Elastic constant C33 and volume per atom for a set of crystals of space group P3m1

I calculated the elastic constant C33 and volume per atom of 13 crystals of space group P3m1 with PET-OMat-S in UPET 0.3.1, and the results are in the table below.

| crystal | C33 (GPa) | volume per atom (Å³) |
|---|---|---|
| Fe3Co7 | 177.90 | 10.8 |
| Co7Ir3 | 349.40 | 12.3 |
| TiMoN | 384.36 | 12.3 |
| Ga6PN5 | 297.20 | 13.0 |
| NbMoN | 394.37 | 13.3 |
| Co7Pd2Sn3 | 226.96 | 14.0 |
| Pt2IrMo3Si3 | 284.77 | 17.1 |
| AlAgS2 | 168.00 | 18.7 |
| CuSbS2 | 102.26 | 22.5 |
| Ga2InSb2N | 100.38 | 25.5 |
| AlGa2Sb3 | 96.19 | 30.1 |
| CdHgSnSe3 | 53.53 | 33.0 |
| AlIn2Sb3 | 76.87 | 34.3 |

The lowest elastic constant C33 belongs to CdHgSnSe3, at 53.53 GPa. The highest belongs to NbMoN, at 394.37 GPa. Looking down the columns, the crystals with the higher elastic constant C33 usually have the smaller volume per atom. Compare NbMoN and Fe3Co7: the elastic constant C33 is higher for NbMoN (394.37 GPa, against 177.90 GPa), but the volume per atom is larger (13.3 Å³, against 10.8 Å³). If you separate the 3 crystals that contain molybdenum from the others, the mean elastic constant C33 comes to 354.50 GPa for them and 164.87 GPa for the rest.